### A comparison of maximum atomic spin moment and density of states near the Fermi level in films that contain oxygen

The 11 films that contain oxygen considered here were each calculated with PBE, using VASP 6.6.1, and their maximum atomic spin moment and density of states near the Fermi level are collected in the table.

\begin{tabular}{lrrrr}
\hline
crystal & crystal structure & film & max. spin moment of an atom (μB) & DOS within 0.2 eV of the Fermi level (states/eV per atom) \\
\hline
VWO4(010) & Cmmm & 13.7 Å & 1.75 & 0.480 \\
Mn3Co2O5(001) & – & 11 Å, Co at the surface & 4.11 & 0.577 \\
VO2(001) & – & 7 Å, V at the surface & 0.99 & 0.450 \\
Eu2O3(0001) & P-3m1 & 6.0 Å & 6.09 & 1.524 \\
V2O3(0001) & R-3c & 9.6 Å & 1.78 & 0.519 \\
TiVO4(010) & Cmmm & 13.1 Å & 1.08 & 0.370 \\
YTiO3(100) & Pnma & 8.6 Å & 0.68 & 0.261 \\
FeNiCuO3(001) & – & 13 Å, Cu at the surface & 3.78 & 0.489 \\
Sr2CrO4(001) & I4/mmm & 12.7 Å & 1.84 & 0.428 \\
MoO2(100) & P4\_2/mnm & 4.7 Å & 1.27 & 0.719 \\
MnO(110) & – & 9 Å, Mn at the surface & 4.36 & 0.573 \\
\hline
\end{tabular}

On the whole, a larger maximum atomic spin moment is accompanied by a higher density of states near the Fermi level. An exception is FeNiCuO3(001). Its maximum atomic spin moment (3.78 μB) is larger than that of MoO2(100) (1.27 μB), yet its density of states near the Fermi level, 0.489 states/eV per atom, is lower than the 0.719 states/eV per atom of MoO2(100). The density of states near the Fermi level ranges from 0.261 states/eV per atom for YTiO3(100) to 1.524 states/eV per atom for Eu2O3(0001).